## Crystals that contain carbon: density and mean nearest-neighbour distance

CHGNet 0.3.0 calculations in the chgnet package give the density and mean nearest-neighbour distance of the 7 crystals that contain carbon listed here. The mean atomic mass follows directly from each formula.

\begin{tabular}{lrrr}
\hline
crystal & density (g/cm³) & mean nearest-neighbour distance (Å) & mean atomic mass (u) \\
\hline
HfC (NiAs type) & 12.0 & 2.37 & 95.25 \\
Ti3MoCN (Imm2) & 5.8 & 2.05 & 44.26 \\
SrC2 (I4/mmm) & 3.2 & 1.77 & 37.21 \\
Ti8Al4CN3 (P-3m1) & 4.2 & 2.28 & 34.06 \\
Si3GeC4 (P3m1) & 3.8 & 1.82 & 25.62 \\
Si2C (C2/m) & 2.8 & 1.82 & 22.73 \\
CO2 (P4\_12\_12) & 3.1 & 1.38 & 14.67 \\
\hline
\end{tabular}

HfC has the largest mean nearest-neighbour distance, 2.37 Å, and CO2 the smallest, 1.38 Å. As a rule, where the density is higher, the mean nearest-neighbour distance is larger too. Compare SrC2 with Si2C: density 3.2 g/cm³ against 2.8 g/cm³, mean nearest-neighbour distance 1.77 Å against 1.82 Å. The density of SrC2 is higher, and still its mean nearest-neighbour distance is smaller.